**Crystals that contain tin: maximum zone-centre phonon frequency without LO shift and volume per atom**

The following table gives the maximum zone-centre phonon frequency without LO shift and volume per atom of 8 crystals that contain tin. The values are results of MACE-MPA-0 calculations carried out in MACE. Unlike the other quantities, the mean atomic mass requires no calculation beyond the formula.

```json
[
  {"crystal": "Mn2CdSnO6", "structure": "R3", "max. phonon at Γ, no LO shift (cm⁻¹)": 576.5, "volume per atom (Å³)": 12.02, "mean atomic mass (u)": 43.70},
  {"crystal": "Mg2CdSnO4", "structure": "P4mm", "max. phonon at Γ, no LO shift (cm⁻¹)": 598.5, "volume per atom (Å³)": 14.74, "mean atomic mass (u)": 42.97},
  {"crystal": "LaSn2", "structure": "Cmce", "max. phonon at Γ, no LO shift (cm⁻¹)": 130.0, "volume per atom (Å³)": 29.73, "mean atomic mass (u)": 125.44},
  {"crystal": "Ag3Pd3Sn2", "structure": "Pmm2", "max. phonon at Γ, no LO shift (cm⁻¹)": 157.3, "volume per atom (Å³)": 17.79, "mean atomic mass (u)": 110.04},
  {"crystal": "NiPdSn", "structure": "I4/mmm", "max. phonon at Γ, no LO shift (cm⁻¹)": 196.7, "volume per atom (Å³)": 16.37, "mean atomic mass (u)": 94.61},
  {"crystal": "KLiSn4I10", "structure": "I422", "max. phonon at Γ, no LO shift (cm⁻¹)": 140.4, "volume per atom (Å³)": 39.90, "mean atomic mass (u)": 111.87},
  {"crystal": "MgSnSb2", "structure": "Ima2", "max. phonon at Γ, no LO shift (cm⁻¹)": 217.2, "volume per atom (Å³)": 27.81, "mean atomic mass (u)": 96.63},
  {"crystal": "SrTi2SnO6", "structure": "P4/mmm", "max. phonon at Γ, no LO shift (cm⁻¹)": 684.4, "volume per atom (Å³)": 12.27, "mean atomic mass (u)": 39.81}
]
```

The maximum zone-centre phonon frequency without LO shift and the mean atomic mass broadly run against each other: crystals whose maximum zone-centre phonon frequency without LO shift is higher mostly have a lower mean atomic mass. The tendency fails for MgSnSb2 relative to NiPdSn: the maximum zone-centre phonon frequency without LO shift is higher for MgSnSb2 (217.2 cm⁻¹, as against 196.7 cm⁻¹), whereas the mean atomic mass is higher (96.63 u, as against 94.61 u).

Whether all of these crystals can actually be made is not established by calculations of this kind, and some exist only as theoretical structures.